# Point defects in crystals that contain titanium: distance to the site's neighbours and substitution energy

The values in this table are distance to the site's neighbours and substitution energy for 19 point defects in crystals that contain titanium, calculated in UPET at the PET-MAD-S 1.6 level.

| crystal | crystal structure | defect | mean distance to neighbours (Å) | substitution energy (eV) |
|---|---|---|---|---|
| TiSi2 | P6_222 | Nb-doped, cell of 27 atoms | 2.6802 | -0.15 |
| ZrTiSi2Ge2 | P2 | W-doped, cell of 24 atoms | 2.7249 | 1.14 |
| TiAl | P4/mmm | Si-doped, cell of 32 atoms | 2.8074 | -0.33 |
| TiNiSi2 | Pmmm | In-doped, cell of 32 atoms | 2.7563 | 1.13 |
| Ti2In5 | P4/mbm | Hf-doped, cell of 28 atoms | 3.0512 | 0.01 |
| TiSn3Se2S6 | Cm | Cl-doped, cell of 24 atoms | 2.7222 | -1.28 |
| TiBe12 | I4/mmm | Mg-doped, cell of 52 atoms | 2.7151 | 2.28 |
| Ti | fcc | Zn-doped, cell of 27 atoms | 2.9206 | -0.70 |
| Ti2N | I4_1/amd | C-doped, cell of 30 atoms | 2.0842 | 2.03 |
| Zr2HfTiSi4 | Pm | Na-doped, cell of 32 atoms | 2.7593 | 3.18 |
| Ti4AlGa3 | Pmmm | Sn-doped, cell of 32 atoms | 2.8713 | 0.63 |
| TiMoN2 | P6_3/mmc | V-doped, cell of 32 atoms | 2.1257 | -1.21 |
| HfTi2TaSi8 | Pm | Pb-doped, cell of 24 atoms | 2.8758 | 6.05 |
| TiPtTeSe3 | – | I-doped, sheet, cell of 36 atoms | 2.9151 | -0.10 |
| HfTi3N4 | R-3m | Pb-doped, cell of 32 atoms | 2.3497 | 8.64 |
| HfTiSi2 | Pmn2_1 | As-doped, cell of 32 atoms | 2.6759 | 0.33 |
| TiAlRu2 | Heusler | Ga-doped, cell of 32 atoms | 2.6122 | 0.43 |
| ZrTiN2 | R-3m | V-doped, cell of 28 atoms | 2.1632 | 1.67 |
| Ti7WC4 | R3m | B-doped, cell of 24 atoms | 2.1456 | 1.63 |

In this table there is no clear relation between the distance to the site's neighbours and the substitution energy. Splitting the table helps here: the 4 crystals that contain nitrogen average 2.1807 Å in distance to the site's neighbours, the others 2.7489 Å. The distance to the site's neighbours is largest for Hf-doped Ti2In5, with 3.0512 Å, and smallest for C-doped Ti2N, with 2.0842 Å.